Minimum direct gap, energy above the bulk and mean nearest-neighbour distance across single layers

Each row is one of 10 single layers. The columns give minimum direct gap, energy above the bulk and mean nearest-neighbour distance. Every value was calculated with r2SCAN+rVV10, using VASP.

```
crystal	minimum direct gap (eV)	energy above the bulk (J/m²)	mean nearest-neighbour distance (Å)
TiSn2Se2S4	0.9	0.271	2.526
SiSeS	1.8	0.284	2.371
Ge2BiSb3Te8	0.6	0.314	2.951
InGeSbTe4	0.9	0.328	2.944
Sb4Te2Se3S	1.1	0.330	2.841
WMoTe3Se	1.3	0.350	2.628
Pt2Se3S	1.8	0.353	2.453
Mo2SeS3	1.7	0.360	2.421
WSeS	1.8	0.382	2.453
GeS	2.0	0.469	2.405
```

- Sorting by minimum direct gap roughly reverses the order by mean nearest-neighbour distance. The crystals with a larger minimum direct gap mostly show a smaller mean nearest-neighbour distance.
- Not every pair fits. For Sb4Te2Se3S, the minimum direct gap is 1.1 eV, larger than the 0.9 eV of TiSn2Se2S4. Its mean nearest-neighbour distance of 2.841 Å is larger than the 2.526 Å of TiSn2Se2S4.
- Of the crystals listed, 3 contain antimony. On average, their minimum direct gap is 0.9 eV. For the others it is 1.6 eV.
- GeS has the largest minimum direct gap in the table: 2.0 eV. Ge2BiSb3Te8 has the smallest: 0.6 eV.